**Calculated values of density of states near the Fermi level and mean nearest-neighbour distance across films with (11-20) faces**

The table below lists the density of states near the Fermi level and mean nearest-neighbour distance of 9 films with (11-20) faces, calculated with PBE in CP2K.

\begin{tabular}{lrrrr}
\hline
crystal & crystal structure & film & DOS within 0.2 eV of the Fermi level (states/eV per atom) & mean nearest-neighbour distance (Å) \\
\hline
RhRu(11-20) & R-3m & 6.7 Å & 1.6 & 2.59 \\
IrRu(11-20) & WC type & 8.1 Å & 1.6 & 2.60 \\
Ni2SeS(11-20) & P-6m2 & 5.4 Å & 0.8 & 2.29 \\
WN(11-20) & WC type & 7.2 Å & 0.6 & 2.13 \\
LuTe(11-20) & NiAs type & 10.0 Å & 0.6 & 2.95 \\
TaNbC2(11-20) & P-6m2 & 9.1 Å & 0.6 & 2.16 \\
Li(11-20) & – & 8 Å, Li at the surface & 0.5 & 2.99 \\
CaSi2(11-20) & CdI2 type & 5.8 Å & 0.5 & 2.67 \\
Ca2N(11-20) & R-3m & 9.0 Å & 0.3 & 2.30 \\
\hline
\end{tabular}

The density of states near the Fermi level does not appear to follow the mean nearest-neighbour distance in any consistent way here. The mean nearest-neighbour distance ranges from 2.13 Å for WN(11-20) to 2.99 Å for Li(11-20).